# Crystals of space group C2/m: mean nearest-neighbour distance, maximum zone-centre phonon frequency without LO shift and minimum optical phonon frequency

For 9 crystals of space group C2/m, the mean nearest-neighbour distance, maximum zone-centre phonon frequency without LO shift and minimum optical phonon frequency shown below come from calculations with PBE, run in VASP 6.6.1. The column for mean atomic mass is the exception here: it is read off the formula, not computed.

```
crystal    mean atomic mass (u)  mean nearest-neighbour distance (Å)  max. phonon at Γ, no LO shift (cm⁻¹)  min. optical phonon at Γ (cm⁻¹)
Bi4PClO4                  96.63                                 2.40                                   467                            -30.2
MgH4Cl2O2                 14.58                                 1.37                                  3491                             56.3
ZnAg2SnO4                 57.98                                 2.10                                   596                             64.7
Na4CuAuP2                 51.80                                 2.63                                   339                             72.4
Y3InN4                    54.70                                 2.42                                   545                             91.1
Lu2Si2O7                  47.10                                 1.74                                  1076                             91.8
Nb2O5                     37.97                                 1.86                                   933                            105.0
Sc4AlN5                   27.68                                 2.19                                   643                            191.0
Li2AlGaO4                 21.82                                 1.99                                   620                            204.2
```

As a rule, the mean nearest-neighbour distance falls as the maximum zone-centre phonon frequency without LO shift rises in this table. The tendency has exceptions, among them Y3InN4 and Bi4PClO4. Although the maximum zone-centre phonon frequency without LO shift of Y3InN4 is higher, at 545 cm⁻¹ against 467 cm⁻¹, its mean nearest-neighbour distance is larger: 2.42 Å against 2.40 Å. Na4CuAuP2 tops the list for mean nearest-neighbour distance with 2.63 Å, while MgH4Cl2O2 comes last with 1.37 Å. Where a frequency in this table carries a minus sign, it stands for an imaginary frequency. That is the signal that this arrangement of atoms is not a stable one.